The table lists the gap between filled and empty levels, maximum atomic spin moment and distance to the site's neighbours of 10 sulfur-doped crystals. All values come from calculations with PBE in GPAW.

| crystal | crystal structure | defect | gap between filled and empty levels (eV) | max. spin moment of an atom (μB) | mean distance to neighbours (Å) |
|---|---|---|---|---|---|
| Cs2Rb2PCl | R-3m | S-doped, cell of 24 atoms | 0.000 | 0.087 | 3.5657 |
| Na3ICl2 | P-3m1 | S-doped, cell of 24 atoms | 0.000 | 0.374 | 2.9680 |
| KIO4 | I4_1/a | S-doped, cell of 24 atoms | 0.183 | 0.154 | 1.4953 |
| Si5GeN8 | Pm | S-doped, cell of 28 atoms | 0.206 | 0.191 | 2.3232 |
| K2PtCl4 | P4/mmm | S-doped, cell of 28 atoms | 0.281 | 0.302 | 2.2229 |
| K4Br3Cl | Pm-3m | S-doped, cell of 32 atoms | 0.350 | 0.437 | 3.2883 |
| CsK3Br4 | Im-3m | S-doped, cell of 32 atoms | 0.389 | 0.431 | 3.5380 |
| K2IBr | P4/mmm | S-doped, cell of 32 atoms | 0.537 | 0.398 | 3.5293 |
| NaBiCl2F2 | P4mm | S-doped, cell of 24 atoms | 0.593 | 0.404 | 3.1177 |
| Mg2ZnCl6 | – | S-doped, sheet, cell of 27 atoms | 0.640 | 0.398 | 2.4238 |

The maximum atomic spin moment and the gap between filled and empty levels mostly rise together: a larger maximum atomic spin moment usually comes with a larger gap between filled and empty levels. Compared with S-doped Mg2ZnCl6, S-doped K4Br3Cl has a larger maximum atomic spin moment (0.437 μB against 0.398 μB) and still a gap between filled and empty levels that is smaller (0.350 eV against 0.640 eV).